# Survey of films that contain oxygen with respect to electron affinity and maximum atomic spin moment

For 6 films that contain oxygen, the electron affinity and maximum atomic spin moment were calculated with PBEsol using VASP 6.6.1. The results are collected in the following table.

```
crystal          crystal structure                    film  electron affinity (eV)  max. spin moment of an atom (μB)
Gd2O3(0001)                      –  12 Å, O at the surface                     2.8                             6.777
AmRbO2F2(11-20)               R-3m                   6.3 Å                     3.5                             4.411
Li2MnO2F(010)                   Cc                  13.1 Å                     3.8                             3.610
YCrO3(100)                    Pnma                   8.3 Å                     3.6                             2.696
Ca2Ti2MnO8(110)               C2/m                  10.4 Å                     3.6                             2.680
CoAs2O6(10-11)               P-31m                   9.1 Å                     5.8                             2.600
```

Crystals with a larger electron affinity tend to have a smaller maximum atomic spin moment, although the relation is not strict. Not every pair follows the trend, however. Li2MnO2F(010) has a larger electron affinity than Ca2Ti2MnO8(110), with 3.8 eV compared with 3.6 eV, but its maximum atomic spin moment of 3.610 μB is larger than the 2.680 μB of Ca2Ti2MnO8(110). The largest electron affinity in the table belongs to CoAs2O6(10-11) (5.8 eV), the smallest to Gd2O3(0001) (2.8 eV).